The unnamed code was used with PBEsol for all entries. The table holds distance to the site's neighbours, substitution energy and maximum gap near the Fermi level. It covers 11 copper-doped crystals.

```
crystal,crystal structure,defect,mean distance to neighbours (Å),substitution energy (eV),max. gap near the Fermi level (eV)
Ta2O5,C2/c,"Cu-doped, cell of 42 atoms",1.9311,12.373,2.90
GeO2,Pbcn,"Cu-doped, cell of 24 atoms",1.9353,5.423,1.52
MgWO4,P2/c,"Cu-doped, cell of 24 atoms",2.0751,5.400,1.89
SiC,P3m1,"Cu-doped, cell of 70 atoms",1.9926,5.298,1.05
Na2Nb4O11,C2/m,"Cu-doped, cell of 34 atoms",2.3112,3.242,1.27
MgZnO2,P3m1,"Cu-doped, cell of 32 atoms",1.9813,2.637,0.79
Zn2PHO5,P-1,"Cu-doped, cell of 36 atoms",2.0270,2.292,1.96
CdTe,wurtzite,"Cu-doped, cell of 36 atoms",2.5664,1.214,0.64
ZnGeP2,I-42d,"Cu-doped, cell of 40 atoms",2.2465,0.741,0.93
NiO,R-3m,"Cu-doped, cell of 28 atoms",2.1235,0.473,0.26
NaZnAs,P4/nmm,"Cu-doped, cell of 24 atoms",2.5385,0.332,0.31
```

Compare the maximum gap near the Fermi level with the substitution energy. Crystals with a larger maximum gap near the Fermi level mostly have a higher substitution energy too. This is a tendency, not a rule. Cu-doped Zn2PHO5 and Cu-doped SiC break this trend. Cu-doped Zn2PHO5 has the larger maximum gap near the Fermi level of the two, 1.96 eV against 1.05 eV. Yet its substitution energy is lower: 2.292 eV against 5.298 eV. Averages help here. The 7 crystals that contain oxygen reach a mean maximum gap near the Fermi level of 1.51 eV. The rest give a mean of 0.73 eV. The defect energies are for neutral defects. The reference for exchanged atoms is the pure elements.